# Table of calculated band gap and volume per atom: crystals that contain fluorine

This table gives calculated values, not measured ones: the band gap and volume per atom of 16 crystals that contain fluorine, obtained with PBEsol in VASP. The formula alone fixes the mean atomic mass, so this column is not a calculated result.

```json
[
  {"crystal": "LiF (zinc blende)", "mean atomic mass (u)": 13.0, "band gap (eV)": 7.667, "volume per atom (Å³)": 10.0},
  {"crystal": "Na2LiAlF6 (Fm-3m)", "mean atomic mass (u)": 19.4, "band gap (eV)": 6.661, "volume per atom (Å³)": 10.7},
  {"crystal": "Li2TiF6 (P4_2/mnm)", "mean atomic mass (u)": 19.5, "band gap (eV)": 4.609, "volume per atom (Å³)": 10.6},
  {"crystal": "CaF2 (rutile)", "mean atomic mass (u)": 26.0, "band gap (eV)": 6.793, "volume per atom (Å³)": 15.7},
  {"crystal": "TiZnF6 (R-3)", "mean atomic mass (u)": 28.4, "band gap (eV)": 4.244, "volume per atom (Å³)": 13.4},
  {"crystal": "CsK3P2O6F2 (Pmn2_1)", "mean atomic mass (u)": 31.9, "band gap (eV)": 4.390, "volume per atom (Å³)": 17.7},
  {"crystal": "CaPdF6 (R-3)", "mean atomic mass (u)": 32.6, "band gap (eV)": 2.137, "volume per atom (Å³)": 14.3},
  {"crystal": "MgZnPF (P-6m2)", "mean atomic mass (u)": 34.9, "band gap (eV)": 0.181, "volume per atom (Å³)": 17.1},
  {"crystal": "RbMgCuF4 (P4/mmm)", "mean atomic mass (u)": 35.6, "band gap (eV)": 0.000, "volume per atom (Å³)": 16.1},
  {"crystal": "Li2PtF6 (P4_2/mnm)", "mean atomic mass (u)": 35.9, "band gap (eV)": 2.433, "volume per atom (Å³)": 10.9},
  {"crystal": "K2IrF6 (P-3m1)", "mean atomic mass (u)": 42.7, "band gap (eV)": 0.000, "volume per atom (Å³)": 14.7},
  {"crystal": "Rb2SnF6 (P-3m1)", "mean atomic mass (u)": 44.8, "band gap (eV)": 5.345, "volume per atom (Å³)": 16.9},
  {"crystal": "CsRbInAgF6 (F-43m)", "mean atomic mass (u)": 55.5, "band gap (eV)": 1.695, "volume per atom (Å³)": 18.0},
  {"crystal": "Eu2Cl3F (Pn-3m)", "mean atomic mass (u)": 71.5, "band gap (eV)": 0.511, "volume per atom (Å³)": 24.2},
  {"crystal": "Sr2SbF (P4/mmm)", "mean atomic mass (u)": 79.0, "band gap (eV)": 0.000, "volume per atom (Å³)": 28.7},
  {"crystal": "HgPbF4 (P4/mmm)", "mean atomic mass (u)": 80.6, "band gap (eV)": 1.724, "volume per atom (Å³)": 15.5}
]
```

LiF marks the lower end of the volume per atom values with 10.0 Å³, and Sr2SbF the upper end with 28.7 Å³. Where the volume per atom is larger, the mean atomic mass is mostly higher too. CaF2 departs from this tendency: its volume per atom is larger than that of Li2PtF6 (15.7 Å³ against 10.9 Å³), yet its mean atomic mass is lower (26.0 u against 35.9 u).